Computed with HSE06 (VASP): minimum direct gap, electron affinity and ionisation energy for 10 films that contain silicon. All structures had been relaxed with PBE before these runs.

```
crystal	crystal structure	film	minimum direct gap (eV)	electron affinity (eV)	ionisation energy (eV)
MgSiN2(010)	Pna2_1	16.2 Å	4.5	2.1	6.37
SiCO4(010)	–	8 Å, O at the surface	7.6	2.3	9.92
TiSiC2(11-20)	P6_3mc	8.0 Å	1.7	3.1	4.73
SiGe5(11-20)	P3m1	6.1 Å, H-capped	2.2	3.1	5.10
Si3Sn(11-20)	R3m	6.1 Å, H-capped	2.1	3.1	5.25
SiO2(110)	rutile	15.0 Å	5.6	3.7	9.21
Si7Se2S12(110)	–	14 Å, Se at the surface	3.2	3.9	7.03
SiS2(110)	–	14 Å, S at the surface	3.6	4.0	7.52
HfSiTe4(110)	Cmc2_1	11.4 Å	1.0	4.1	5.07
HfSiO4(110)	F-43m	8.8 Å	1.8	5.0	6.74
```

SiCO4(010) tops the table in minimum direct gap with 7.6 eV, while HfSiTe4(110) sits at the bottom with 1.0 eV. Where the ionisation energy is higher, the minimum direct gap is mostly larger as well.

Si7Se2S12(110) breaks the pattern relative to MgSiN2(010), with a higher ionisation energy (7.03 eV vs 6.37 eV) but a smaller minimum direct gap (3.2 eV vs 4.5 eV). Another exception is HfSiO4(110) against SiGe5(11-20). The ionisation energy of HfSiO4(110) is higher, 6.74 eV against 5.10 eV, but its minimum direct gap of 1.8 eV is smaller than the 2.2 eV of SiGe5(11-20).